# Table of defect formation energy and gap between filled and empty levels for sulfur vacancies in crystals that contain sulfur

This page collects the defect formation energy and gap between filled and empty levels of 12 sulfur vacancies in crystals that contain sulfur, as calculated with PBE in GPAW 26.7.0.

```
crystal     crystal structure                                                      defect  defect formation energy (eV)  gap between filled and empty levels (eV)
Cd5Se2S3                  R3m                   S vacancy (site 1 of 3), cell of 29 atoms                          2.73                                     0.771
Sb4Te3S3                    –            S vacancy (3-fold site), sheet, cell of 19 atoms                          1.04                                     0.347
NaS2                    I-42d                   S vacancy (2-fold site), cell of 23 atoms                         -0.47                                     1.393
SiS2                    I-42d                                 S vacancy, cell of 29 atoms                          1.17                                     2.769
Mg2Zn3S5                  R3m                   S vacancy (site 5 of 5), cell of 29 atoms                          3.80                                     1.830
Ga2S3                      Cc                   S vacancy (site 2 of 3), cell of 29 atoms                          1.56                                     1.353
NiS                  P4_2/mmc                                 S vacancy, cell of 31 atoms                          2.49                                     0.028
ZrSn3S8                  R-3m                  S vacancy (next to 3 Sn), cell of 23 atoms                          0.94                                     0.473
BiSb3Te3S3                  –  S vacancy (next to 1 Bi and 2 Sb), sheet, cell of 19 atoms                          1.26                                     0.179
Zn6SeS5                  P3m1                   S vacancy (site 3 of 5), cell of 35 atoms                          3.54                                     1.715
MoTeS                       –                          S vacancy, sheet, cell of 35 atoms                          3.10                                     0.461
Zn4CdSeS4                 R3m                   S vacancy (site 1 of 4), cell of 29 atoms                          3.59                                     0.950
```

The table shows no clear relationship between the defect formation energy and the gap between filled and empty levels. The S vacancy in Mg2Zn3S5 has the highest defect formation energy in the table, at 3.80 eV, while the S vacancy in NaS2 has the lowest defect formation energy, at -0.47 eV. The 3 crystals that contain zinc have a mean defect formation energy of 3.64 eV, compared with 1.54 eV for the rest. The defects are neutral, and their energies are for atoms exchanged with the pure elements.